**Minimum direct gaps of crystals of space group Pmm2: calculated values**

For 11 crystals of space group Pmm2, the minimum direct gaps were computed at the HSEsol level with VASP. The values are given in the table. Prior to these calculations, the structures were relaxed with PBE. Unlike the other columns, the mean atomic mass was derived from the formula rather than calculated.

| crystal | mean atomic mass (u) | minimum direct gap (eV) |
|---|---|---|
| BaMgTi2O6 | 35 | 4.68 |
| BaSrTi2O6 | 42 | 3.74 |
| YSc2InN4 | 44 | 1.73 |
| ZrGeSn2O8 | 44 | 2.05 |
| Y2ScAsN4 | 44 | 0.70 |
| TaVO5 | 45 | 2.52 |
| BaTi2SnO6 | 45 | 3.38 |
| Ba2SrZr3O9 | 52 | 4.96 |
| TaVS5 | 56 | 1.29 |
| BaCaHf2O6 | 63 | 5.41 |
| TaVSe5 | 90 | 0.91 |

The largest minimum direct gap in the table was found for BaCaHf2O6, at 5.41 eV, and the smallest for Y2ScAsN4, at 0.70 eV. The values gave no indication of a clear link between the mean atomic mass and the minimum direct gap. Along the series TaVO5 2.52 eV, TaVS5 1.29 eV, TaVSe5 0.91 eV, in which one element was replaced by the next one down its group, the minimum direct gap fell at every step.